Data brief: volume per atom, formation energy and Fermi velocity of crystals of three elements

Using r2SCAN in the unnamed code, the volume per atom, formation energy and Fermi velocity were calculated for 19 crystals of three elements, and the results are tabulated below.

```
crystal  structure  volume per atom (Å³)  formation energy (eV/atom)  mean Fermi velocity (×10⁵ m/s)
AgAuSn         R3m                  20.5                        0.08                             9.4
LiPd2Sn    Heusler                  15.6                       −0.65                             9.3
NbMoN2       P-3m1                  10.4                       −0.81                             6.1
NiCu2Ag       P4mm                  12.6                        0.14                             5.5
TiWC2        P-4m2                  12.9                       −0.08                             5.2
Al2RhIr       P3m1                  14.4                       −0.37                             5.2
NbWC           R3m                  13.2                       −0.25                             5.1
Mo2SbAs      P-6m2                  17.8                        0.00                             5.1
BaZn2Ni        R3m                  22.5                       −0.20                             4.7
TiZnAg2    Heusler                  16.1                        0.02                             4.4
TaW2C         R-3m                  14.0                        0.00                             4.2
CaSiGe         R3m                  23.1                       −0.48                             4.2
CoCuW2      P4/mmm                  13.4                        0.52                             4.0
Nb2CuIr       Pmm2                  15.4                       −0.25                             3.4
VWN            R3m                  11.3                       −0.54                             3.2
TiTaCu2      P-6m2                  14.8                        0.23                             2.8
CuRhMo2       P4mm                  14.3                        0.13                             2.4
CdCuO2        P3m1                  13.6                       −0.73                             1.7
SrFeO2      P4/mmm                  13.7                       −1.73                             1.4
```

The Fermi velocity of AgAuSn is the highest in the table, at 9.4 ×10⁵ m/s, and that of SrFeO2 the lowest, at 1.4 ×10⁵ m/s. Sorting by Fermi velocity does not bring the volume per atom into any clear order. Averaged over the 3 crystals that contain silver, the Fermi velocity is 6.4 ×10⁵ m/s. The remaining crystals average 4.2 ×10⁵ m/s.